# Screening results: density, mean nearest-neighbour distance and band gap for crystals of space group R3

This table brings together the density, mean nearest-neighbour distance and band gap of 13 crystals of space group R3. The numbers come from calculations with LDA in CP2K 2026.2.

| crystal | density (g/cm³) | mean nearest-neighbour distance (Å) | band gap (eV) |
|---|---|---|---|
| Sc2AlGaSe6 | 4.969 | 2.55 | 0.673 |
| Cr2AlCuSe6 | 5.969 | 2.46 | 0.000 |
| Sc2AlGaS6 | 3.369 | 2.39 | 1.359 |
| Co3NiGe4 | 9.331 | 2.34 | 0.000 |
| Si13Ge | 2.635 | 2.33 | 0.511 |
| CoNi3Si4 | 6.790 | 2.31 | 0.000 |
| Co4Si3Ge | 7.680 | 2.29 | 0.000 |
| Zr6CN3 | 7.117 | 2.24 | 0.000 |
| ZrMn2SnO6 | 6.054 | 2.03 | 1.096 |
| Ag2BiAsO6 | 7.731 | 1.97 | 0.000 |
| Sc2AlGaO6 | 4.728 | 1.92 | 4.878 |
| Ti2ZnCdO6 | 5.758 | 1.91 | 3.094 |
| AlGaO3 | 5.162 | 1.87 | 3.972 |

As a rule, though not without exceptions, a crystal with a higher density in this table has a smaller band gap. Compare Ti2ZnCdO6 with Si13Ge: the density is higher for Ti2ZnCdO6 (5.758 g/cm³ against 2.635 g/cm³), while the band gap is larger (3.094 eV against 0.511 eV). Averaged over the 5 crystals that contain oxygen, the band gap is 2.608 eV. For the others it is 0.318 eV. In the series Sc2AlGaO6 4.878 eV, Sc2AlGaS6 1.359 eV, Sc2AlGaSe6 0.673 eV, only one element changes, moving down its group, and the band gap falls at every step. As is usual for LDA, the band gaps here are likely smaller than measured ones.